Calculated density of states near the Fermi level and mean nearest-neighbour distance of crystals that contain titanium

The values in the table are not measured but calculated: density of states near the Fermi level and mean nearest-neighbour distance for 6 crystals that contain titanium, obtained with revPBE in the unnamed code.

```
crystal	structure	DOS within 0.2 eV of the Fermi level (states/eV per atom)	mean nearest-neighbour distance (Å)
TiW2	Cmmm	0.99	2.7165
TiSi2	fluorite	1.04	2.5900
LaTiO3	cubic perovskite	0.44	2.1536
TiN	rock salt	0.44	2.1333
TiInO3	cubic perovskite	0.28	2.1332
TiGaO3	cubic perovskite	0.36	2.1091
```

The mean nearest-neighbour distance ranges from 2.1091 Å for TiGaO3 up to 2.7165 Å for TiW2. Crystals with a higher density of states near the Fermi level mostly have a larger mean nearest-neighbour distance as well. Not every pair follows this. Although TiSi2 has a higher density of states near the Fermi level than TiW2 (1.04 states/eV per atom against 0.99 states/eV per atom), its mean nearest-neighbour distance is smaller (2.5900 Å against 2.7165 Å).